This table contains band gap, volume per atom and density of 6 crystals that contain strontium, computed at the r2SCAN level with the unnamed code.

| crystal | structure | band gap (eV) | volume per atom (Å³) | density (g/cm³) |
|---|---|---|---|---|
| SrZnF4 | Cmc2_1 | 5.139 | 13.67 | 4.638 |
| Sr3Zr2O7 | I4/mmm | 3.790 | 14.95 | 5.157 |
| SrCd2As2 | P-3m1 | 0.673 | 25.87 | 5.935 |
| SrZn2Ge2 | I4/mmm | 0.000 | 20.26 | 5.960 |
| SrCd2Sb2 | P-3m1 | 0.347 | 30.80 | 5.994 |
| RbSrAu10 | P6/mmm | 0.000 | 21.60 | 13.729 |

At the top of the range in density stands RbSrAu10 with 13.729 g/cm³. At the bottom stands SrZnF4 with 4.638 g/cm³. Where the density is higher, the band gap is usually smaller. Not all crystals follow this pattern. For SrCd2Sb2, the density is 5.994 g/cm³ and thus higher than the 5.960 g/cm³ of SrZn2Ge2, while the band gap of SrCd2Sb2 (0.347 eV) is larger than that of SrZn2Ge2 (0.000 eV).